### Table of elastic constant C11, density and lattice parameter a for crystals with the wurtzite structure

The table below lists the elastic constant C11, density and lattice parameter a of 6 crystals with the wurtzite structure, all calculated with revPBE+D3(BJ) in CP2K.

```
crystal  C11 (GPa)  density (g/cm³)   a (Å)
AlN            393             3.35  3.0843
BN             971             3.54  2.5325
AlSb           103             4.34  4.3023
ZnO            184             5.55  3.2654
GaN            331             6.01  3.2011
InN            199             6.73  3.5658
```

- No crystal in the table exceeds the elastic constant C11 of BN, at 971 GPa, and none falls below that of AlSb, at 103 GPa.
- There is a clear tendency here for a higher elastic constant C11 to come with a smaller lattice parameter a.
- The trend does not hold for InN and ZnO. With 199 GPa against 184 GPa, InN is the one whose elastic constant C11 is higher, but its lattice parameter a is larger (3.5658 Å against 3.2654 Å).
- In BN 971 GPa, AlN 393 GPa, GaN 331 GPa, InN 199 GPa, one element moves down its group while the rest stay the same, and each step lowers the elastic constant C11.